### Results for crystals of three elements: Debye temperature and formation energy

The Debye temperature and formation energy in this table rest on calculations with SevenNet-l3i5 in SevenNet 0.13.0 and cover 18 crystals of three elements.

\begin{tabular}{lrr}
\hline
crystal & elastic Debye temperature (K) & formation energy (eV/atom) \\
\hline
Si3Ge2Sn (P3m1) & 329 & 0.092 \\
W3SiGe5 (Fmm2) & 364 & -0.022 \\
MnFe6Co (P4/mmm) & 402 & -0.045 \\
W3PN2 (P-62c) & 419 & -0.062 \\
W3Si2Ge4 (Fmm2) & 389 & -0.083 \\
BaMg4Si3 (P4/mmm) & 328 & -0.260 \\
Pd3Bi2Te2 (R-3m) & 177 & -0.305 \\
Ta2IrW (Heusler) & 200 & -0.338 \\
Cr2MoN3 (P-62c) & 709 & -0.458 \\
ThNiSn (half-Heusler) & 222 & -0.704 \\
LiNbS3 (R-3) & 266 & -0.977 \\
TiCrN2 (P4/mmm) & 620 & -1.090 \\
TiV3N4 (Pm-3m) & 498 & -1.181 \\
La4Te3N2 (Pnnm) & 208 & -1.641 \\
SnSiO3 (P2/c) & 420 & -2.106 \\
HfSnO3 (Pnma) & 384 & -2.511 \\
Ca3ZnF8 (Cmmm) & 395 & -3.528 \\
La2Hf2O7 (Cmc2\_1) & 366 & -3.538 \\
\hline
\end{tabular}

- At 709 K, the Debye temperature of Cr2MoN3 is the highest in the table. The lowest Debye temperature belongs to Pd3Bi2Te2, with 177 K.
- No clear pattern connects the Debye temperatures in this table with the formation energies.
- Among the crystals that contain nitrogen, 5 in number, the Debye temperature averages 491 K. Among the rest it averages 326 K.